Below are 7 crystals of space group Imm2. Their minimum direct gaps come from B3LYP calculations run in VASP. Before these calculations, the structures had been relaxed with PBEsol. The mean atomic mass is not a calculated result. It follows directly from the formula.

```
crystal    mean atomic mass (u)  minimum direct gap (eV)
BaCaTi2O6                  36.9                      4.1
SrSc2HfO6                  45.2                      5.9
ScGaInN3                   45.3                      3.0
ZrTiPb2O6                  64.9                      4.6
AlGa2As3                   65.2                      2.0
TiSnPb2O6                  67.7                      4.4
HfTiPb2O6                  73.7                      4.5
```

Knowing the minimum direct gap of a crystal in this set says little about its mean atomic mass. The largest minimum direct gap in the set belongs to SrSc2HfO6 at 5.9 eV, the smallest to AlGa2As3 at 2.0 eV.